Covered here: 6 point defects in crystals that contain silicon, each with its gap between filled and empty levels and maximum atomic spin moment as calculated by r2SCAN+D3(BJ) in VASP.

| crystal | crystal structure | defect | gap between filled and empty levels (eV) | max. spin moment of an atom (μB) |
|---|---|---|---|---|
| GeSiC2 | P-6m2 | Bi-doped, cell of 36 atoms | 0.12 | 0.106 |
| SiS2 | P2_1/c | In-doped, cell of 36 atoms | 0.00 | 0.161 |
| SiSe2 | Ibam | Cu-doped, cell of 36 atoms | 0.16 | 0.178 |
| YSiTe3 | P-31m | Sb-doped, cell of 30 atoms | 0.29 | 0.274 |
| SiO2 | I4/mcm | Sb-doped, cell of 24 atoms | 0.84 | 0.283 |
| CrSiTe3 | R-3 | Ge-doped, cell of 30 atoms | 0.56 | 3.323 |

Sorting by maximum atomic spin moment shows a tendency: the larger the maximum atomic spin moment, the larger the gap between filled and empty levels, with some departures. Consider In-doped SiS2 and Bi-doped GeSiC2. Although the maximum atomic spin moment of In-doped SiS2 is larger (0.161 μB against 0.106 μB), its gap between filled and empty levels is smaller: 0.00 eV against 0.12 eV. Ge-doped CrSiTe3 has the largest maximum atomic spin moment in the table, at 3.323 μB, and Bi-doped GeSiC2 the smallest, at 0.106 μB.